**Crystals that contain phosphorus: volume per atom, shear modulus, Debye temperature and minimum optical phonon frequency**

This table covers 14 crystals that contain phosphorus. For each crystal it gives the volume per atom, shear modulus, Debye temperature and minimum optical phonon frequency. The values come from calculations with MACE-MPA-0 in MACE.

\begin{tabular}{lrrrrr}
\hline
crystal & structure & volume per atom (Å³) & shear modulus (GPa) & elastic Debye temperature (K) & min. optical phonon at Γ (cm⁻¹) \\
\hline
Al4PN3 & Cm & 12.89 & 71 & 698 & 153.72 \\
Al3AsP2 & P3m1 & 21.50 & 41 & 458 & 83.52 \\
TiFeP & half-Heusler & 13.74 & 42 & 394 & 177.15 \\
TaNb4P5 & C2/m & 16.14 & 65 & 393 & -123.52 \\
Al5SbAs2P2 & I-4m2 & 23.27 & 37 & 385 & 66.80 \\
Ga4InP5 & I-4 & 22.01 & 41 & 370 & 90.78 \\
Mg2PCl & P-6m2 & 22.82 & 15 & 321 & 104.75 \\
In2BAsP2 & Imm2 & 22.01 & 27 & 282 & 69.21 \\
Al2In5As5P2 & R3m & 26.88 & 25 & 256 & 25.90 \\
Ba3PN & Pm-3m & 31.24 & 20 & 216 & -60.06 \\
KNi2Sb2P2 & Immm & 22.96 & 15 & 211 & 53.16 \\
CsScPBr & R3m & 30.86 & 15 & 210 & 52.29 \\
SrAg4P2 & R-3m & 20.16 & 20 & 210 & 58.03 \\
Hg3P2 & Pn-3m & 25.62 & 12 & 137 & -31.62 \\
\hline
\end{tabular}

The shear modulus and the Debye temperature tend to rise together. There may be exceptions. Compare Ba3PN with Mg2PCl. Ba3PN has a shear modulus of 20 GPa, Mg2PCl one of 15 GPa. Still, Ba3PN has a lower Debye temperature, with 216 K against 321 K.

Take the 4 crystals that contain aluminium. Their shear moduli average 44 GPa. The remaining crystals average 27 GPa. The shear modulus ranges from 12 GPa for Hg3P2 to 71 GPa for Al4PN3. Check the phonon table for negative frequencies. Each one stands for an imaginary frequency. Their presence means that this form of the structure is not stable.